The table below lists band gap, surface energy and mean nearest-neighbour distance for 8 films with (010) faces. All values were calculated at the PBEsol level with VASP.

\begin{tabular}{lrrrrr}
\hline
crystal & crystal structure & film & band gap (eV) & surface energy (J/m²) & mean nearest-neighbour distance (Å) \\
\hline
KClO3(010) & P2\_1/m & 11.2 Å & 5.15 & 0.182 & 1.739 \\
Sc2TiSiO7(010) & Cm & 8.7 Å & 3.88 & 1.268 & 1.773 \\
HfTiO4(010) & Pc & 10.5 Å & 3.16 & 0.782 & 1.895 \\
HfMoP2(010) & Imm2 & 8.6 Å & 0.00 & 2.568 & 2.455 \\
YNi(010) & Pnma & 4.1 Å & 0.00 & 1.375 & 2.459 \\
Na2CdSnSe4(010) & C2/m & 6.0 Å & 0.68 & 0.442 & 2.648 \\
WMo3(010) & Cmmm & 6.7 Å & 0.00 & 3.271 & 2.650 \\
Ta2W2Mo(010) & Fmm2 & 9.1 Å & 0.00 & 3.034 & 2.713 \\
\hline
\end{tabular}

In general, the surface energy is lower where the band gap is larger. The relation is a tendency, not a rule. Sc2TiSiO7(010) and Na2CdSnSe4(010) do not follow this tendency. Sc2TiSiO7(010) has the larger band gap (3.88 eV against 0.68 eV), but its surface energy (1.268 J/m²) is higher than that of Na2CdSnSe4(010) (0.442 J/m²).